## A table of minimum direct gap and effective electron mass for crystals of three elements

Listed in the table are the minimum direct gap and effective electron mass of 13 crystals of three elements, computed with RPBE using the VASP code. The structures themselves come from an earlier relaxation with PBE, not from the method used for the properties. The mean atomic mass in the table is not a calculated result. It follows directly from the chemical formula.

| crystal | structure | minimum direct gap (eV) | mean atomic mass (u) | electron mass (mₑ) |
|---|---|---|---|---|
| Cd2SeS | Cm | 0.91 | 83.96 | 0.103 |
| HfGeO4 | P-4m2 | 1.01 | 52.52 | 0.243 |
| SiPb2O4 | I4/mmm | 2.21 | 72.35 | 0.336 |
| Hf2GeN4 | P2_1/m | 1.51 | 69.38 | 0.420 |
| AlPO4 | P3_221 | 5.82 | 20.33 | 0.519 |
| SiGeO4 | P2_1 | 4.41 | 27.45 | 0.566 |
| Rb2NiTe2 | Immm | 0.67 | 96.97 | 0.572 |
| NaBF4 | Cmcm | 8.27 | 18.30 | 0.649 |
| AgBF4 | Cmcm | 3.45 | 32.45 | 0.676 |
| LiBF4 | Cmcm | 8.64 | 15.62 | 0.728 |
| CuBF4 | Cmcm | 2.30 | 25.06 | 0.786 |
| AgReO4 | I4_1/a | 2.54 | 59.68 | 1.079 |
| NaReO4 | I4_1/a | 3.79 | 45.53 | 3.186 |

As a rule, though not without exceptions, the crystals whose minimum direct gap is larger have a lower mean atomic mass. Not every pair follows this pattern. Compare NaReO4 and CuBF4: NaReO4 has the larger minimum direct gap, 3.79 eV to 2.30 eV, and still its mean atomic mass, 45.53 u, is higher than the 25.06 u of CuBF4. If we separate out the 4 crystals that contain fluorine, their minimum direct gap averages 5.67 eV, against 2.54 eV for the others.